This table lists the volume per atom and effective hole mass of 15 crystals of space group Pm, calculated with LDA in VASP.

```
crystal,volume per atom (Å³),hole mass (mₑ)
Zn5CdHg2Te8,29.3,0.12
MgZnCd4Se3S3,24.3,0.26
MgZn3Se3S,21.8,0.30
Zn5CdHg2S8,20.7,0.32
MgZnCd4S6,22.7,0.37
Zn5Cd3S8,20.6,0.40
Na2TeH2O,17.4,0.66
YAlGa2As4,24.6,0.71
YAlGa2P4,22.1,0.81
Nb3AlGa2N8,13.9,1.22
ZrSi5N8,11.3,1.25
HfSi4GeN8,11.6,1.27
ScAlGa2N4,11.5,1.35
YAlGa2N4,12.3,2.04
TaNbO5,13.5,2.06
```

The largest effective hole mass in the table belongs to TaNbO5, at 2.06 mₑ, and the smallest effective hole mass belongs to Zn5CdHg2Te8, at 0.12 mₑ. The effective hole mass and the volume per atom mostly move in opposite directions, so a larger effective hole mass usually means a smaller volume per atom. YAlGa2As4 and MgZn3Se3S go against the trend. With 0.71 mₑ against 0.30 mₑ, YAlGa2As4 has the larger effective hole mass, yet its volume per atom of 24.6 Å³ is larger than the 21.8 Å³ of MgZn3Se3S. Here the effective hole mass falls steadily as one element moves down its group: YAlGa2N4 2.04 mₑ, YAlGa2P4 0.81 mₑ, YAlGa2As4 0.71 mₑ.